Calculated defect formation energy, maximum shift of a host atom and outward shift of the neighbours for point defects in crystals that contain nitrogen

Listed are 9 point defects in crystals that contain nitrogen with their defect formation energy, maximum shift of a host atom and outward shift of the neighbours, all calculated with PET-OMat-S as implemented in UPET 0.3.1.

```
crystal   crystal structure                                      defect  defect formation energy (eV)  max. shift of a host atom (Å)  mean outward shift of neighbours (Å)
Si5GeN8                 I-4  Si vacancy (site 2 of 2), cell of 27 atoms                           9.7                          0.266                                 0.231
GaInN2                  R3m         Ga-on-In antisite, cell of 28 atoms                          -1.3                          0.168                                -0.156
ZrNb2CN2             I4/mmm           N-on-C antisite, cell of 30 atoms                          -1.3                          0.079                                 0.022
Ta2CN                Cmc2_1                Ta vacancy, cell of 31 atoms                           4.8                          0.185                                 0.148
Al2GaN3                  Cm  Ga vacancy (site 2 of 2), cell of 23 atoms                           7.3                          0.176                                 0.145
Al2InN3                P3m1  Al vacancy (site 4 of 4), cell of 35 atoms                           8.4                          0.397                                 0.346
HfSi2N4                  Pm   N vacancy (site 8 of 8), cell of 27 atoms                           4.4                          0.080                                 0.033
TiNbCN                  R3m                 N vacancy, cell of 27 atoms                           1.6                          0.093                                 0.057
Zr3CN2                P-3m1           N-on-C antisite, cell of 24 atoms                          -1.7                          0.025                                 0.011
```

Where the defect formation energy is higher, the outward shift of the neighbours is mostly larger too. Compare the Si vacancy in Si5GeN8 with the Al vacancy in Al2InN3: the defect formation energy is 9.7 eV against 8.4 eV, while the outward shift of the neighbours is 0.231 Å against 0.346 Å, so the outward shift of the neighbours of the Si vacancy in Si5GeN8 is smaller despite its higher defect formation energy.

Defect energies are given for neutral defects, with atoms exchanged with the pure elements.